Calculated distance to the site's neighbours and change in volume per atom across point defects in crystals that contain oxygen

Calculations with CHGNet 0.3.0 in the chgnet package supplied the distance to the site's neighbours and change in volume per atom shown here for 14 point defects in crystals that contain oxygen.

| crystal | crystal structure | defect | mean distance to neighbours (Å) | change in volume (%) |
|---|---|---|---|---|
| VO2 | P4_2/mnm | Cr-doped, cell of 24 atoms | 2.00 | −0.3 |
| TiTa2NiO8 | Imm2 | W-doped, cell of 36 atoms | 1.96 | 0.0 |
| TeO3 | R-3c | N-doped, cell of 32 atoms | 1.99 | 0.4 |
| TaNbO5 | Pmn2_1 | 5% N | 2.00 | 0.5 |
| ZrTiPb2O6 | I4mm | In-doped, cell of 30 atoms | 2.22 | 0.7 |
| Mg2ZnCdS2O2 | Pm | 12.5% N | 2.01 | 0.7 |
| ZrSn3O8 | Immm | In-doped, cell of 24 atoms | 2.17 | 0.9 |
| Ga2O3 | C2/m | P-doped, cell of 40 atoms | 2.00 | 1.1 |
| Fe3O4 | Fd-3m | Ni-doped, cell of 28 atoms | 2.01 | 1.2 |
| Ti5Ge3O | P6_3/mcm | Zr-doped, cell of 36 atoms | 2.73 | 1.5 |
| MgZnCdO3 | P3m1 | P-doped, cell of 36 atoms | 2.51 | 3.1 |
| Al4CO4 | Cmc2_1 | 12.5% S | 2.25 | 3.9 |
| GeO2 | rutile | 12.5% Ag | 2.06 | 4.0 |
| Ba3Ti2TaO9 | Cmmm | Bi-doped, cell of 30 atoms | 2.35 | 7.7 |

Among all entries, Zr-doped Ti5Ge3O shows the largest distance to the site's neighbours (2.73 Å) and W-doped TiTa2NiO8 the smallest (1.96 Å). Across the table, distance to the site's neighbours mostly increases along with change in volume per atom, so a larger change in volume per atom tends to mean a larger distance to the site's neighbours. Consider Ni-doped Fe3O4 and In-doped ZrTiPb2O6. Although the change in volume per atom of Ni-doped Fe3O4 is larger (1.2 % against 0.7 %), its distance to the site's neighbours is smaller: 2.01 Å against 2.22 Å. Splitting the table, the 4 crystals that contain titanium average 2.31 Å in distance to the site's neighbours, while the others average 2.10 Å.